**Electron affinity, ionisation energy and minimum direct gap computed for films that contain bromine**

The table below gives the electron affinity, ionisation energy and minimum direct gap of 16 films that contain bromine. All values come from PBE calculations carried out in Quantum ESPRESSO 7.5.

| crystal | crystal structure | film | electron affinity (eV) | ionisation energy (eV) | minimum direct gap (eV) |
|---|---|---|---|---|---|
| Cs2BrCl(010) | C2/m | 5.1 Å | 1.38 | 5.479 | 4.10 |
| K2BrCl(11-20) | R-3m | 4.6 Å | 1.65 | 5.864 | 4.21 |
| Li4BrCl3(11-20) | R-3m | 5.6 Å | 1.91 | 6.149 | 4.23 |
| K2IBr(110) | P4/mmm | 14.8 Å | 1.96 | 5.250 | 3.29 |
| BaBrCl(100) | P4/nmm | 9.9 Å | 2.04 | 6.752 | 4.79 |
| Sr2IBrCl2(11-20) | R3m | 7.2 Å | 2.12 | 5.778 | 3.66 |
| NaBr(001) | rock salt | 9.1 Å | 2.21 | 6.395 | 4.19 |
| SrBr2(100) | Pnma | 17.3 Å | 2.35 | 6.774 | 4.43 |
| K2SiBrF5(110) | – | 12 Å, Br at the surface | 2.46 | 4.076 | 1.62 |
| CsAlBr4(001) | Pnma | 10.3 Å | 2.68 | 6.966 | 4.29 |
| TlBr(001) | rock salt | 13.5 Å | 2.76 | 5.443 | 2.69 |
| Cu3I2Br(100) | Imm2 | 8.5 Å | 3.28 | 4.755 | 1.48 |
| Ca2BrF3(010) | – | 8 Å, Br at the surface | 3.54 | 5.946 | 2.42 |
| CsPbBr3(100) | I4/mcm | 12.5 Å | 3.61 | 5.936 | 2.33 |
| CuAgBr2(11-20) | P3m1 | 8.3 Å | 3.99 | 5.285 | 1.29 |
| Cs2SnI4Br2(101) | I4/mmm | 13.6 Å | 5.04 | 5.696 | 0.66 |

The electron affinity and the minimum direct gap largely run against each other: where the electron affinity is larger, the minimum direct gap is usually smaller. One exception concerns CsAlBr4(001) and K2IBr(110): CsAlBr4(001) has the larger electron affinity, 2.68 eV compared with 1.96 eV, but its minimum direct gap, 4.29 eV, is larger than the 3.29 eV of K2IBr(110). For the electron affinity, Cs2SnI4Br2(101) marks the upper end of the table at 5.04 eV, and Cs2BrCl(010) marks the lower end at 1.38 eV.